Results for crystals of four elements: minimum direct gap and effective electron mass

We calculated the minimum direct gap and effective electron mass of 14 crystals of four elements with r2SCAN in VASP 6.6.1 and give the results in the table. All structures used here come from an earlier relaxation with PBEsol. The mean atomic mass is not a calculated result. It follows directly from the formula.

| crystal | minimum direct gap (eV) | mean atomic mass (u) | electron mass (mₑ) |
|---|---|---|---|
| TiRuBi2O6 (R3) | 0.9 | 66 | 0.32 |
| AlCuTeS (I2_12_12_1) | 1.1 | 63 | 0.25 |
| ZnCdSn2O4 (Pmm2) | 1.5 | 60 | 0.43 |
| Zn3AlGaO6 (R3m) | 1.9 | 35 | 0.26 |
| CsPbBrCl2 (P4/mmm) | 2.0 | 98 | 0.22 |
| Ag5PS4Cl2 (Amm2) | 2.1 | 64 | 0.26 |
| ScZnInO4 (R3m) | 2.4 | 41 | 0.29 |
| ZrHfPb2O6 (Amm2) | 2.6 | 78 | 0.33 |
| NaLaTi2O6 (P4/mmm) | 2.6 | 35 | 0.66 |
| HfSiSn2O8 (I-4) | 3.1 | 48 | 0.35 |
| Sc2GaInO6 (P-6m2) | 3.2 | 37 | 0.43 |
| NaLaMoO5 (P4/nmm) | 3.5 | 42 | 7.78 |
| HfTi2SnO8 (P2) | 3.6 | 43 | 1.38 |
| Sr3Hf2SnO9 (P-3m1) | 5.4 | 59 | 0.54 |

- The largest minimum direct gap in the set belongs to Sr3Hf2SnO9 at 5.4 eV, the smallest to TiRuBi2O6 at 0.9 eV.
- The minimum direct gap and the effective electron mass tend to go together. A larger minimum direct gap usually comes with a larger effective electron mass.
- One case against the tendency: CsPbBrCl2 has a minimum direct gap of 2.0 eV and TiRuBi2O6 one of 0.9 eV, but the effective electron mass of CsPbBrCl2 (0.22 mₑ) is smaller than that of TiRuBi2O6 (0.32 mₑ).
- Averaged over the 4 crystals that contain hafnium, the minimum direct gap is 3.7 eV. Over the rest it is 2.1 eV.